## Crystals of space group C2/m: bulk modulus, Poisson's ratio, longitudinal speed of sound and Debye temperature

Included here are 8 crystals of space group C2/m, each with its bulk modulus, Poisson's ratio, longitudinal speed of sound and Debye temperature. The calculations were carried out in UPET at the PET-OMat-S level.

```
crystal    bulk modulus (GPa)  Poisson's ratio  longitudinal speed of sound (km/s)  elastic Debye temperature (K)
InCuSe2                    56            0.342                                 3.5                          209.2
TaNbMo2                   216            0.374                                 5.1                          298.5
Cu3Ir                     182            0.359                                 4.5                          305.6
CoCu4                     153            0.329                                 5.1                          377.6
HfTa3C4                   291            0.235                                 6.2                          536.2
TiTaWC3                   302            0.255                                 6.8                          586.3
TiTaAl2C4                 211            0.276                                 7.3                          622.7
ZrTi5N6                   258            0.263                                 8.9                          775.7
```

The highest longitudinal speed of sound in the table belongs to ZrTi5N6 (8.9 km/s), and the lowest to InCuSe2 (3.5 km/s). There is a broad tendency for a higher Debye temperature to go with a higher longitudinal speed of sound. One counter-example is Cu3Ir, whose Debye temperature of 305.6 K is higher than the 298.5 K of TaNbMo2. Even so, its longitudinal speed of sound is lower, at 4.5 km/s compared with 5.1 km/s.